Crystals that contain tellurium: effective electron mass, mean nearest-neighbour distance and band gap

This table lists the effective electron mass, mean nearest-neighbour distance and band gap of 7 crystals that contain tellurium. All values were calculated with PBEsol in SIESTA.

```
crystal      structure  electron mass (mₑ)  mean nearest-neighbour distance (Å)  band gap (eV)
MgZnCdTe3         P3m1                0.10                                2.728            1.1
MgCd3TeSe3        P3m1                0.09                                2.645            0.7
ZnCd3Te2Se2         Pm                0.06                                2.614            0.4
Mg4PTe2Br         Pmm2                0.19                                2.592            1.3
Mg5HgTeSe4S         Cm                0.16                                2.576            1.5
Zn8Te3Se3S2         Pm                0.12                                2.420            0.8
NbCu3Te2S2        Cmm2                0.97                                2.394            1.0
```

The largest band gap here is that of Mg5HgTeSe4S, 1.5 eV, and the smallest is that of ZnCd3Te2Se2, 0.4 eV. Across the table, a larger effective electron mass tends to go with a larger band gap. NbCu3Te2S2 and Mg5HgTeSe4S go against this tendency. NbCu3Te2S2 has the larger effective electron mass of the two (0.97 mₑ against 0.16 mₑ), yet its band gap (1.0 eV) is smaller than that of Mg5HgTeSe4S (1.5 eV). On average, the band gap is 0.7 eV for the 3 crystals that contain cadmium, and 1.1 eV for the rest.